Calculated density and volume per atom of crystals of space group P4/nmm

Set out below are the density and volume per atom of 10 crystals of space group P4/nmm. Every value was calculated with VASP 6.6.1, using PBEsol.

| crystal | density (g/cm³) | volume per atom (Å³) |
|---|---|---|
| SrBiSb | 6.7 | 34.710 |
| BaICl | 4.9 | 34.008 |
| YAuSb2 | 9.4 | 23.267 |
| ZrPbS | 8.5 | 21.431 |
| YPt2PbP | 12.0 | 19.892 |
| LuBrO | 7.7 | 19.443 |
| SrHCl | 3.6 | 18.853 |
| NbAg | 9.7 | 17.150 |
| KCoO2 | 3.9 | 13.873 |
| ZrNbC2 | 7.3 | 11.826 |

As far as these crystals are concerned, the volume per atom and the density seem to vary independently. The relation used throughout is that density is the mean atomic mass divided by the volume per atom, the factor 1.6605 converting from u per Å³ to g/cm³.